The following table gives the change in volume per atom and distance to the site's neighbours for 10 point defects in crystals that contain silicon. The values are results of r2SCAN calculations run in VASP.

```
crystal     crystal structure                      defect  change in volume (%)  mean distance to neighbours (Å)
Li2Si                    R-3m  As-doped, cell of 24 atoms                  -0.5                             2.37
HfVSi                  P4/nmm                    12.5% Zr                   0.4                             2.73
Hf3Si2                 P4/mbm                    8.33% Zr                   0.4                             2.78
TiSi                     Cmmm   W-doped, cell of 32 atoms                   0.0                             2.74
Si3Sn5                     Cm                       20% C                 -16.7                             2.33
Si3Ge                   P-4m2  Ga-doped, cell of 32 atoms                   0.4                             2.39
Si3Sn                    P2/m                     8.33% P                  -0.9                             2.48
SiO2                 P4_12_12   P-doped, cell of 48 atoms                   1.1                             1.53
Si4GeSn3                P-43m                    12.5% Ga                   0.7                             2.57
ZrIr2MoSi2             Pmn2_1  Pt-doped, cell of 24 atoms                   0.2                             2.47
```

Within this set, the distance to the site's neighbours shows no evident dependence on the change in volume per atom. Among the entries, Hf3Si2 with 8.33% Zr has the largest distance to the site's neighbours, at 2.78 Å, and P-doped SiO2 has the smallest distance to the site's neighbours, at 1.53 Å.